### Density and mean nearest-neighbour distance across a set of crystals that contain gallium

We calculated the density and mean nearest-neighbour distance of 16 crystals that contain gallium with rev-vdW-DF2, using CP2K. The results are shown in the table below. The mean atomic mass in the table comes from the formula of each crystal, not from the calculations.

```
crystal              mean atomic mass (u)  density (g/cm³)  mean nearest-neighbour distance (Å)
GaPd2 (P-62m)                       94.19           10.453                                 2.61
GaAuO2 (P6_3/mmc)                   74.67            9.979                                 2.04
TiGa5Co (P4/mmm)                    65.06            7.050                                 2.53
GaInN2 (R3m)                        53.14            6.324                                 2.04
GaSbTe2Se (Imm2)                   105.13            6.143                                 2.97
GaAsTeSe2 (R3m)                     86.04            5.754                                 2.72
Al2GaInN4 (P-42m)                   36.82            5.041                                 1.96
AlGaIn2As4 (I-4)                    78.25            4.919                                 2.53
AlGaIn2As2P2 (Fmm2)                 67.27            4.481                                 2.48
Sc3GaN4 (Pm)                        32.58            4.184                                 2.08
Ga2AsBr (Pmn2_1)                    73.57            4.173                                 2.52
AlGaCu2S4 (I-4)                     44.00            3.873                                 2.29
Li2AlGaC2 (P-4m2)                   22.43            3.690                                 2.13
GaCuCl4 (Cmmm)                      45.84            3.599                                 2.42
GaCuCl4 (C2/m)                      45.84            3.582                                 2.41
AlGa2P3 (P3m1)                      43.23            3.443                                 2.38
```

The mean nearest-neighbour distance spans a range from 1.96 Å for Al2GaInN4 up to 2.97 Å for GaSbTe2Se. These are the smallest and largest values in the table. Comparing any two crystals in the table, the one with the larger mean nearest-neighbour distance will usually have the higher mean atomic mass too. This is a general pattern rather than a rule without exceptions. GaCuCl4 (Cmmm) does not follow this pattern. Its mean nearest-neighbour distance of 2.42 Å is larger than the 2.04 Å of GaAuO2, yet its mean atomic mass, 45.84 u, is lower than that of GaAuO2 (74.67 u). For GaAuO2 the mean nearest-neighbour distance is 2.04 Å, and for Sc3GaN4 it is 2.08 Å, which is very close. The mean atomic mass of the two is not close at all: 74.67 u compared with 32.58 u.

We should add that whether every one of these crystals can be made is not something these calculations reveal. Some of them are only on paper.